## The net spin moment per atom and band gap of crystals that contain sulfur from calculation

We calculated the net spin moment per atom and band gap of 6 crystals that contain sulfur with r2SCAN in the unnamed code and list the results below. Geometries come from a separate, earlier relaxation with PBEsol. The mean atomic mass requires no calculation, since the formula alone fixes it.

| crystal | net moment per atom (μB) | band gap (eV) | mean atomic mass (u) |
|---|---|---|---|
| VTl2CS (P-6m2) | 0.203 | 0.000 | 101 |
| Ba2FeHgS4 (P4/mmm) | 0.406 | 0.000 | 82 |
| ErS2 (P4/nmm) | 0.973 | 0.000 | 77 |
| Cr4InAuS8 (F-43m) | 0.857 | 0.173 | 55 |
| FeCu2SnS4 (Fmm2) | 0.000 | 0.222 | 54 |
| FeSO4 (Cmcm) | 0.667 | 0.512 | 25 |

Averaged over the 3 crystals that contain iron, the band gap is 0.245 eV, against 0.058 eV for the rest. The mean atomic mass broadly decreases as the band gap increases across the table.